Table: effective electron masses for crystals that contain germanium

For this entry we calculated the effective electron masses of 10 crystals that contain germanium, using LDA as implemented in GPAW 26.7.0. We did not relax the structures again here. They come from an earlier relaxation with rev-vdW-DF2. The mean atomic mass is not a calculated result. It follows directly from the formula.

| crystal | electron mass (mₑ) | mean atomic mass (u) |
|---|---|---|
| GeBi2Sb2S7 (P3m1) | 0.205 | 79.9 |
| Ge4Te2SeS (Pm) | 0.212 | 82.1 |
| GeSe (Pnma) | 0.216 | 75.8 |
| Sc2Ge2Se5 (P-3m1) | 0.231 | 70.0 |
| Ge4Se3S (P-1) | 0.241 | 69.9 |
| GeSnSe2 (Pmc2_1) | 0.249 | 87.3 |
| GeSnS2 (Pmc2_1) | 0.314 | 63.9 |
| Ge2IN (Pmn2_1) | 0.325 | 71.5 |
| Ge2PBr (Pmn2_1) | 0.366 | 64.0 |
| GeF2 (P2_12_12_1) | 1.201 | 36.9 |

The mean atomic mass and the effective electron mass mostly move in opposite directions here, with a few crystals out of step. For GeSnSe2 and GeSe the rule breaks down. The mean atomic mass is 87.3 u for GeSnSe2 and 75.8 u for GeSe, while the effective electron mass is 0.249 mₑ for GeSnSe2 and 0.216 mₑ for GeSe, so the effective electron mass of GeSnSe2 is larger. Ge2IN and Ge4Se3S likewise do not follow the tendency. Although Ge2IN has the higher mean atomic mass of the two (71.5 u versus 69.9 u), Ge2IN has a larger effective electron mass, with 0.325 mₑ versus 0.241 mₑ for Ge4Se3S.